# Crystals of two elements: calculated mean nearest-neighbour distance, density and minimum direct gap

The following table summarizes calculated mean nearest-neighbour distance, density and minimum direct gap for 7 crystals of two elements. The calculations employed SG4 as implemented in VASP.

| crystal | structure | mean nearest-neighbour distance (Å) | density (g/cm³) | minimum direct gap (eV) |
|---|---|---|---|---|
| PbTe | rock salt | 3.211 | 8.4 | 0.60 |
| GaN | rock salt | 2.108 | 7.4 | 2.80 |
| SnO2 | rutile | 2.067 | 6.8 | 0.92 |
| SnO2 | I4_1/amd | 2.066 | 6.1 | 1.91 |
| ZnS | wurtzite | 2.319 | 4.2 | 2.21 |
| GeO2 | P3_121 | 1.750 | 4.2 | 3.51 |
| SiO2 | I-42d | 1.617 | 2.1 | 5.95 |

Among the crystals considered, SiO2 has the largest minimum direct gap (5.95 eV), while PbTe has the smallest (0.60 eV). In general, the density is lower where the minimum direct gap is larger, although the relation is not strict. This tendency is not without exceptions. Although GaN has the larger minimum direct gap (2.80 eV against 1.91 eV for SnO2 (I4_1/amd)), its density of 7.4 g/cm³ is higher than that of SnO2 (I4_1/amd), 6.1 g/cm³.